## Table of minimum direct gaps for crystals that contain magnesium

For 13 crystals that contain magnesium, the minimum direct gaps were calculated with r2SCAN+rVV10 using VASP 6.6.1 and are given below. The geometries were taken from an earlier relaxation with r2SCAN. The mean atomic mass is not a calculated result but follows directly from the formula.

| crystal | structure | minimum direct gap (eV) | mean atomic mass (u) |
|---|---|---|---|
| Mg3Sc2Al3InO12 | Cm | 4.393 | 26.2 |
| MgCdPb2O4 | Pm | 2.438 | 76.9 |
| MgCdSn2O6 | R3 | 2.493 | 47.0 |
| Mg4Ta2O9 | P-3c1 | 4.775 | 40.2 |
| MgHg4S5 | I-4 | 0.523 | 98.7 |
| MgCdSn2O4 | Pm | 1.418 | 54.8 |
| MgTe | wurtzite | 3.096 | 76.0 |
| MgS | NiAs type | 4.427 | 28.2 |
| Mg2Zn2CdTe5 | I-4m2 | 1.847 | 93.0 |
| MgCu2S2 | I4/mmm | 0.691 | 43.1 |
| MgZn2CdO4 | Pm | 1.141 | 41.4 |
| MgSiO3 | R3c | 6.492 | 20.1 |
| MgSiO3 | C2/c | 5.569 | 20.1 |

MgSiO3 (R3c) shows the largest minimum direct gap in the table, 6.492 eV, while MgHg4S5 shows the smallest, 0.523 eV. Crystals with a larger minimum direct gap mostly have a lower mean atomic mass. MgCdPb2O4 and MgCu2S2 run against this tendency. The minimum direct gap is 2.438 eV for MgCdPb2O4 and 0.691 eV for MgCu2S2, but the mean atomic mass of MgCdPb2O4, 76.9 u, is higher than that of MgCu2S2, 43.1 u.